### Computed Fermi velocity and density of states near the Fermi level for a set of crystals that contain tungsten

The following table collects Fermi velocity and density of states near the Fermi level for 10 crystals that contain tungsten. These are calculated values, obtained with WC using Elk 10.4.9. These calculations start from structures that had been relaxed with r2SCAN, not with the method used for the values themselves. Unlike the other columns, the mean atomic mass does not come from the calculations but from the formula of each crystal.

| crystal | structure | mean Fermi velocity (×10⁵ m/s) | mean atomic mass (u) | DOS within 0.2 eV of the Fermi level (states/eV per atom) |
|---|---|---|---|---|
| WSiC2 | P-4m2 | 4.1 | 58.99 | 0.674 |
| WGeC2 | P-4m2 | 5.5 | 70.12 | 0.484 |
| Ti3W | R-3m | 2.8 | 81.86 | 1.810 |
| Nb3W | R-3m | 5.5 | 115.64 | 1.129 |
| WMo3 | R-3m | 7.5 | 117.92 | 0.581 |
| Ru3W | R-3m | 3.2 | 121.76 | 1.488 |
| NbW | Cmmm | 7.3 | 138.37 | 0.643 |
| CoPtW2 | Pmm2 | 4.4 | 155.42 | 0.575 |
| CuIrW2 | Pmm2 | 4.0 | 155.86 | 0.650 |
| Pt3W | I4/mmm | 4.2 | 192.27 | 0.698 |

Of all the crystals listed, Ti3W has the highest density of states near the Fermi level, at 1.810 states/eV per atom. The lowest density of states near the Fermi level belongs to WGeC2, at 0.484 states/eV per atom. If we compare the density of states near the Fermi level with the Fermi velocity, we see a general tendency for a higher density of states near the Fermi level to come with a lower Fermi velocity.

We should not read too much into this tendency. For Nb3W the density of states near the Fermi level is 1.129 states/eV per atom and for CuIrW2 it is 0.650 states/eV per atom, so Nb3W has the higher density of states near the Fermi level. Its Fermi velocity, however, is higher, at 5.5 ×10⁵ m/s against 4.0 ×10⁵ m/s. The density of states near the Fermi level is almost the same for NbW and CuIrW2, at 0.643 states/eV per atom and 0.650 states/eV per atom. Their Fermi velocities, 7.3 ×10⁵ m/s and 4.0 ×10⁵ m/s, differ clearly.